Below are mean nearest-neighbour distance, formation energy and density of 9 crystals that contain cobalt. All values come from PET-OMat-S calculations in UPET 0.3.1.

```json
[
  {"crystal": "Co3Ni2CuRh2", "structure": "Fmm2", "mean nearest-neighbour distance (Å)": 2.53, "formation energy (eV/atom)": 0.0797, "density (g/cm³)": 9.774},
  {"crystal": "FeCo3Ni3Pt", "structure": "P-4m2", "mean nearest-neighbour distance (Å)": 2.50, "formation energy (eV/atom)": -0.0438, "density (g/cm³)": 10.826},
  {"crystal": "CoAgSiGe", "structure": "Pmc2_1", "mean nearest-neighbour distance (Å)": 2.38, "formation energy (eV/atom)": -0.0587, "density (g/cm³)": 7.303},
  {"crystal": "Th2Co3Au", "structure": "P-6m2", "mean nearest-neighbour distance (Å)": 2.61, "formation energy (eV/atom)": -0.2508, "density (g/cm³)": 11.755},
  {"crystal": "Co2Pd3Si10", "structure": "Immm", "mean nearest-neighbour distance (Å)": 2.37, "formation energy (eV/atom)": -0.3065, "density (g/cm³)": 5.394},
  {"crystal": "LaZrCoAu", "structure": "Amm2", "mean nearest-neighbour distance (Å)": 2.66, "formation energy (eV/atom)": -0.3201, "density (g/cm³)": 9.357},
  {"crystal": "Co2SiGe", "structure": "P2_1/m", "mean nearest-neighbour distance (Å)": 2.31, "formation energy (eV/atom)": -0.3500, "density (g/cm³)": 7.251},
  {"crystal": "CoAsP", "structure": "P2_1", "mean nearest-neighbour distance (Å)": 2.27, "formation energy (eV/atom)": -0.3871, "density (g/cm³)": 6.328},
  {"crystal": "Al6Co2Ni3Cu", "structure": "Cm", "mean nearest-neighbour distance (Å)": 2.47, "formation energy (eV/atom)": -0.5527, "density (g/cm³)": 5.949}
]
```

Of the crystals listed, Co3Ni2CuRh2 has the highest formation energy (0.0797 eV/atom) and Al6Co2Ni3Cu the lowest formation energy (-0.5527 eV/atom). The formation energy and the density largely follow each other: a higher formation energy usually comes with a higher density. Against this tendency, Co3Ni2CuRh2 has a higher formation energy than Th2Co3Au (0.0797 eV/atom against -0.2508 eV/atom) and still a lower density (9.774 g/cm³ against 11.755 g/cm³).